# Crystals of space group P-3m1 and their calculated band gaps

Calculations with CP2K at the PBE+D3 level supply the band gaps of the 13 crystals of space group P-3m1 assembled in the table. Mean atomic masses are included for reference and follow from the formulas rather than from any calculation.

| crystal | mean atomic mass (u) | band gap (eV) |
|---|---|---|
| Li2GaInO4 | 32.8 | 2.0 |
| Sr2Li2Mg2O5 | 28.9 | 3.3 |
| Bi3Te2S | 152.4 | 0.0 |
| SrAl2Si2 | 39.6 | 0.0 |
| Ca2NF | 28.3 | 1.7 |
| Ca2NCl | 32.4 | 2.2 |
| MgAl2C2 | 20.5 | 1.8 |
| K2Al2Sb2O7 | 37.5 | 3.2 |
| Cd5PbSe6 | 103.6 | 0.0 |
| GaInCu2O4 | 47.0 | 0.2 |
| CaMg2Sb2 | 66.4 | 0.8 |
| BiTe | 168.3 | 0.0 |
| In2SeS | 85.2 | 0.4 |

On the whole, the band gap and the mean atomic mass move in opposite directions: where the band gap is larger, the mean atomic mass is usually lower. One departure from the trend concerns K2Al2Sb2O7 and Ca2NF. Although the band gap of K2Al2Sb2O7 is larger, at 3.2 eV compared with 1.7 eV, its mean atomic mass is higher, 37.5 u against 28.3 u.

The comparison of In2SeS with SrAl2Si2 also breaks the pattern: with 0.4 eV against 0.0 eV, In2SeS has the larger band gap of the two, while its mean atomic mass (85.2 u) is higher than that of SrAl2Si2 (39.6 u). A mean band gap of 2.2 eV is found for the 4 crystals that contain oxygen, whereas the others reach an average of 0.8 eV.